# Effective electron mass and effective hole mass of crystals of three elements

We consider 10 crystals of three elements. Their effective electron mass and effective hole mass were calculated with VASP 6.6.1 at the r2SCAN level and are listed below. Structural relaxation was carried out beforehand, with rev-vdW-DF2. The mean atomic mass follows from the formula and is therefore not a calculated result.

```
crystal           mean atomic mass (u)  electron mass (mₑ)  hole mass (mₑ)
CdSnO2 (Cm)                      65.78                 0.2             0.8
In2Ge2O5 (P-3m1)                 50.54                 0.2             1.2
Ge2SeS (Pmn2_1)                  64.07                 0.3             0.3
ScSbO3 (P4mm)                    42.94                 0.3             0.6
Sn3Se5S (P3m1)                   87.01                 0.3             0.7
MgSnO2 (P4/nmm)                  43.75                 0.5             0.9
MgPbO2 (P4mm)                    65.88                 0.6             1.5
MoTeSe (P-6m2)                  100.84                 0.7             1.0
MgGeO2 (Cm)                      32.23                 0.8             1.8
SrSnO2 (P2_1/m)                  59.58                 0.9             3.1
```

A tendency can be seen in the table: a larger effective hole mass mostly comes with a larger effective electron mass. Compare CdSnO2 with Ge2SeS. The effective hole mass is larger for CdSnO2 (0.8 mₑ, against 0.3 mₑ), while the effective electron mass of CdSnO2 is smaller (0.2 mₑ, against 0.3 mₑ).